The table below contains 11 silicon vacancies in crystals that contain tin. For each of them it gives the defect formation energy and outward shift of the neighbours, which were calculated with PET-MAD-S 1.6 using UPET.

```json
[
  {"crystal": "Si4Ge3Sn", "crystal structure": "P3m1", "defect": "Si vacancy (next to 1 Ge and 3 Si), cell of 31 atoms", "defect formation energy (eV)": 1.1, "mean outward shift of neighbours (Å)": -0.55},
  {"crystal": "Si5Sn", "crystal structure": "P-3m1", "defect": "Si vacancy (site 2 of 5), cell of 35 atoms", "defect formation energy (eV)": 2.0, "mean outward shift of neighbours (Å)": -0.48},
  {"crystal": "SiGe3Sn4", "crystal structure": "P3m1", "defect": "Si vacancy, cell of 31 atoms", "defect formation energy (eV)": 0.3, "mean outward shift of neighbours (Å)": -0.47},
  {"crystal": "Si3Sn", "crystal structure": "R-3m", "defect": "Si vacancy (next to 1 Si and 3 Sn), cell of 31 atoms", "defect formation energy (eV)": 1.5, "mean outward shift of neighbours (Å)": -0.36},
  {"crystal": "Si7GeSn2", "crystal structure": "Imm2", "defect": "Si vacancy (site 3 of 7), cell of 29 atoms", "defect formation energy (eV)": 1.7, "mean outward shift of neighbours (Å)": -0.36},
  {"crystal": "Si14GeSn", "crystal structure": "P-42m", "defect": "Si vacancy (site 4 of 5), cell of 31 atoms", "defect formation energy (eV)": 2.6, "mean outward shift of neighbours (Å)": -0.34},
  {"crystal": "SiGe2Sn", "crystal structure": "P-4m2", "defect": "Si vacancy, cell of 31 atoms", "defect formation energy (eV)": 2.3, "mean outward shift of neighbours (Å)": -0.32},
  {"crystal": "Si4Ge3Sn3", "crystal structure": "R3m", "defect": "Si vacancy (next to 3 Ge and 1 Sn), cell of 29 atoms", "defect formation energy (eV)": 2.2, "mean outward shift of neighbours (Å)": -0.29},
  {"crystal": "Si4Ge5Sn", "crystal structure": "Imm2", "defect": "Si vacancy (site 3 of 4), cell of 29 atoms", "defect formation energy (eV)": 2.9, "mean outward shift of neighbours (Å)": -0.29},
  {"crystal": "Si5GeSn2", "crystal structure": "P-42m", "defect": "Si vacancy (next to 1 Ge, 1 Si and 2 Sn), cell of 31 atoms", "defect formation energy (eV)": 2.1, "mean outward shift of neighbours (Å)": -0.27},
  {"crystal": "Si2Ge3Sn", "crystal structure": "P3m1", "defect": "Si vacancy (site 2 of 2), cell of 23 atoms", "defect formation energy (eV)": 2.6, "mean outward shift of neighbours (Å)": -0.24}
]
```

- The largest outward shift of the neighbours in the table belongs to the Si vacancy in Si2Ge3Sn, at −0.24 Å. The smallest belongs to the Si vacancy in Si4Ge3Sn, at −0.55 Å.
- In most cases, a crystal whose outward shift of the neighbours is larger also has a defect formation energy that is higher, although there are exceptions.
- Compare the Si vacancy in Si5GeSn2 with the Si vacancy in Si14GeSn. Although the Si vacancy in Si5GeSn2 has the larger outward shift of the neighbours (−0.27 Å, against −0.34 Å for the Si vacancy in Si14GeSn), its defect formation energy of 2.1 eV is lower than the 2.6 eV of the Si vacancy in Si14GeSn.

All defects are treated as neutral. Their energies refer to atoms exchanged with the pure elements.